Notes on antimony-doped crystals: distance to the site's neighbours, substitution energy and change in volume per atom

The table below covers 15 antimony-doped crystals. Its columns give the distance to the site's neighbours, substitution energy and change in volume per atom. None of these values was measured. They come from PET-OMat-S calculations in UPET.

| crystal | crystal structure | defect | mean distance to neighbours (Å) | substitution energy (eV) | change in volume (%) |
|---|---|---|---|---|---|
| SrAgBiSe3 | P2_1/m | Sb-doped, cell of 24 atoms | 2.9374 | 0.386 | -0.7 |
| MgF2 | rutile | Sb-doped, +1.5% biaxial strain in the (001) plane, cell of 24 atoms | 2.3326 | 7.062 | 5.3 |
| Ge2Sn | P-3m1 | Sb-doped, cell of 24 atoms | 2.7931 | 0.047 | 0.7 |
| Sn3Te2Se | P-3m1 | Sb-doped, −0.75% biaxial strain in the (0001) plane, cell of 24 atoms | 3.0624 | 1.029 | 0.2 |
| Mg2ZnO3 | P-3m1 | Sb-doped, cell of 36 atoms | 2.3303 | 2.923 | 6.0 |
| SiC | zinc blende | Sb-doped, cell of 54 atoms | 2.0748 | 3.300 | 1.6 |
| PtSe | P4_2/mmc | Sb-doped, cell of 32 atoms | 2.5462 | 0.749 | 1.3 |
| ScAuSn | half-Heusler | Sb-doped, cell of 24 atoms | 2.8635 | 0.296 | 0.3 |
| HfTiO4 | Pmn2_1 | Sb-doped, cell of 24 atoms | 2.0576 | 6.204 | 1.7 |
| Si2GeN4 | Cc | Sb-doped, cell of 28 atoms | 1.9900 | 3.211 | 2.5 |
| ZnCd3Se4 | P-43m | Sb-doped, cell of 32 atoms | 2.7077 | 1.994 | 1.6 |
| ZnSnO3 | R32 | Sb-doped, cell of 40 atoms | 2.0419 | 0.946 | 0.1 |
| SiGe5N8 | I-4 | Sb-doped, cell of 28 atoms | 1.9803 | 2.934 | 2.6 |
| SiGe | P-3m1 | Sb-doped, cell of 36 atoms | 2.6338 | 0.634 | 1.8 |
| Ga3InP4 | R3m | Sb-doped, cell of 32 atoms | 2.5921 | 0.898 | 2.4 |

Of all crystals here, Sb-doped MgF2 has the highest substitution energy: 7.062 eV. Sb-doped Ge2Sn has the lowest substitution energy: 0.047 eV. The distance to the site's neighbours and the substitution energy mostly move in opposite directions here. Where the distance to the site's neighbours is larger, the substitution energy is usually lower.

Sb-doped MgF2 and Sb-doped ZnSnO3 break the pattern. Sb-doped MgF2 has the larger distance to the site's neighbours, at 2.3326 Å against 2.0419 Å. Its substitution energy, 7.062 eV, is higher than the 0.946 eV of Sb-doped ZnSnO3. The same happens with Sb-doped Sn3Te2Se and Sb-doped SiGe. Sb-doped Sn3Te2Se has a larger distance to the site's neighbours than Sb-doped SiGe (3.0624 Å vs. 2.6338 Å). But the substitution energy of Sb-doped Sn3Te2Se is higher: 1.029 eV vs. 0.634 eV. Sb-doped MgF2 (2.3326 Å) and Sb-doped Mg2ZnO3 (2.3303 Å) are nearly level in the distance to the site's neighbours. In the substitution energy they are clearly apart, at 7.062 eV and 2.923 eV. The defects are neutral. Their energies are for atoms exchanged with the pure elements.